Estimated Vickers hardness, Poisson's ratio and Debye temperature of crystals that contain boron

This table records the estimated Vickers hardness, Poisson's ratio and Debye temperature obtained for 18 crystals that contain boron. All values were calculated with PET-OMAD-S in UPET 0.3.1.

```
crystal     structure  estimated Vickers hardness (GPa)  Poisson's ratio  elastic Debye temperature (K)
GaIn4BSb6          Cm                               3.2             0.31                         203.31
InBSbAs           R3m                               5.5             0.27                         290.15
Ga2InBAs4          Pm                               5.9             0.26                         317.49
Ga3InB2As6       P3m1                               6.0             0.27                         329.73
In2B3As5         Imm2                               7.6             0.26                         371.75
Al5B2As7          R3m                               6.2             0.27                         391.58
InB3As4         P-43m                               8.1             0.28                         404.01
GaBAs2          P-4m2                               8.6             0.24                         413.32
AlB4Sb3As2       Imm2                               9.2             0.24                         422.60
Ga3InB2P6        P3m1                               7.4             0.27                         437.18
Ga3B2P5           R3m                               9.0             0.25                         510.15
GaB4As5            Cm                              12.8             0.21                         528.44
B4Sb2AsP           Cm                              13.7             0.20                         544.53
B4SbAs3         P-43m                              14.4             0.19                         556.76
AlBP2           P-4m2                               9.2             0.27                         635.60
AlBN2           P-4m2                              25.1             0.24                        1153.90
AlB2N3           P3m1                              29.4             0.22                        1279.93
B4PN3              Cm                              35.1             0.17                        1414.87
```

The calculated Poisson's ratio was highest for GaIn4BSb6 (0.31) and lowest for B4PN3 (0.17). As a tendency, the estimated Vickers hardness was lower for crystals with a higher Poisson's ratio.

One exception was InB3As4: its Poisson's ratio was higher than that of Ga2InBAs4 (0.28 against 0.26), yet its estimated Vickers hardness was higher (8.1 GPa against 5.9 GPa). The mean Poisson's ratio was 0.27 for the 7 crystals that contain indium, and 0.23 for the rest.